Listed here are 12 point defects in crystals that contain zinc with their maximum atomic spin moment and maximum gap near the Fermi level. The values come from calculations with LDA, run in CP2K 2026.2. The crystal structures had been relaxed with r2SCAN before these calculations.

| crystal | crystal structure | defect | max. spin moment of an atom (μB) | max. gap near the Fermi level (eV) |
|---|---|---|---|---|
| Zn2SeS | R3m | Zn vacancy (next to 3 S and 1 Se), cell of 27 atoms | 0.00 | 1.555 |
| ZnS | P6_3mc | Zn vacancy (site 1 of 3), cell of 35 atoms | 0.00 | 1.694 |
| ZnSnO3 | R32 | Sn vacancy, cell of 39 atoms | 0.00 | 1.461 |
| MgZnO2 | R-3m | Zn vacancy, cell of 27 atoms | 0.17 | 2.756 |
| Cu2ZnSnS4 | Pmn2_1 | Cl-doped, cell of 32 atoms | 0.26 | 0.558 |
| TiZnO3 | R-3 | In-doped, cell of 40 atoms | 0.29 | 2.912 |
| MgZnCdO3 | Cm | 16.7% Ag | 0.30 | 0.247 |
| MgZn2O3 | P-3m1 | Zn vacancy, cell of 23 atoms | 0.31 | 2.010 |
| ZnTe | zinc blende | P-doped, cell of 32 atoms | 0.48 | 1.117 |
| Mg5ZnO6 | C2/m | 10% Cu | 0.56 | 1.342 |
| ZnCO3 | R-3c | C vacancy, cell of 39 atoms | 1.17 | 2.206 |
| ZnSe | zinc blende | Fe-doped, cell of 54 atoms | 3.45 | 0.812 |

No clear relation between maximum gap near the Fermi level and maximum atomic spin moment appears in this table.